The elastic constant C33, density, minimum optical phonon frequency and elastic constant C13 of crystals of space group P3m1

The table below lists the calculated elastic constant C33, density, minimum optical phonon frequency and elastic constant C13 of 15 crystals of space group P3m1. All values were obtained with PET-MAD-S 1.6+D3(BJ) in UPET.

| crystal | C33 (GPa) | density (g/cm³) | min. optical phonon at Γ (cm⁻¹) | C13 (GPa) |
|---|---|---|---|---|
| Ga8Se7S | 43.05 | 4.9 | 13 | 10.92 |
| ZnPbSe2 | 55.57 | 6.1 | 13 | 16.70 |
| Sb2Te2S | 41.86 | 5.9 | 14 | 21.19 |
| ZrSn4Se2S8 | 38.31 | 4.6 | 15 | 12.83 |
| ZrSn3Se4S4 | 42.58 | 5.1 | 17 | 12.05 |
| Zn2Cd3HgSe6 | 97.56 | 6.0 | 19 | 38.18 |
| Zr4SeS7 | 42.32 | 4.0 | 20 | 11.00 |
| AlGa2InSb4 | 104.03 | 5.3 | 32 | 24.47 |
| Mg3Se2S | 88.20 | 2.9 | 49 | 33.38 |
| Ga3SbAsP | 137.82 | 5.1 | 52 | 31.39 |
| MgZnSe2 | 99.95 | 4.3 | 55 | 35.19 |
| YAgS2 | 99.32 | 4.7 | 57 | 45.64 |
| In2CS | 137.31 | 5.5 | 71 | 36.86 |
| YAlGaN3 | 472.01 | 6.0 | 103 | 83.86 |
| Al2CS | 195.93 | 2.7 | 153 | 31.83 |

Crystals with a higher minimum optical phonon frequency tend, on the whole, to have a higher elastic constant C13 as well. The tendency does not hold everywhere. For Zr4SeS7, the minimum optical phonon frequency is 20 cm⁻¹, above the 14 cm⁻¹ of Sb2Te2S, but the elastic constant C13 of Zr4SeS7, 11.00 GPa, is lower than that of Sb2Te2S, 21.19 GPa. Ga3SbAsP and Zn2Cd3HgSe6 form another exception: Ga3SbAsP has the higher minimum optical phonon frequency (52 cm⁻¹ against 19 cm⁻¹), yet its elastic constant C13 of 31.39 GPa is lower than the 38.18 GPa of Zn2Cd3HgSe6.